Results for crystals that contain ruthenium: maximum atomic spin moment and mean nearest-neighbour distance

The table lists 11 crystals that contain ruthenium with their maximum atomic spin moment and mean nearest-neighbour distance. All values were calculated with rev-vdW-DF2 in VASP.

```
crystal,structure,max. spin moment of an atom (μB),mean nearest-neighbour distance (Å)
FeRuCl6,R3,3.6,2.352
CoRu2Sn,Heusler,1.7,2.661
CrRuCl6,R3,2.8,2.344
RuBiCl,P3m1,1.7,2.611
TaRuPb2O6,Pmm2,0.7,2.098
FeRu2Sn,Heusler,3.1,2.679
CrRuBr3Cl3,R3,2.8,2.405
CoRuSb2O6,P4mm,2.5,1.989
Co3Ni2Ru,P-3m1,1.7,2.476
RuAsBr,P-6m2,2.5,2.597
Ni2Ru2SiGe,P4mm,0.6,2.369
```

- The data give no clear trend between the maximum atomic spin moment and the mean nearest-neighbour distance.
- The mean maximum atomic spin moment is 2.7 μB for the 4 crystals that contain chlorine, and 1.8 μB for the others.
- Of all crystals in the table, FeRuCl6 has the largest maximum atomic spin moment and Ni2Ru2SiGe the smallest.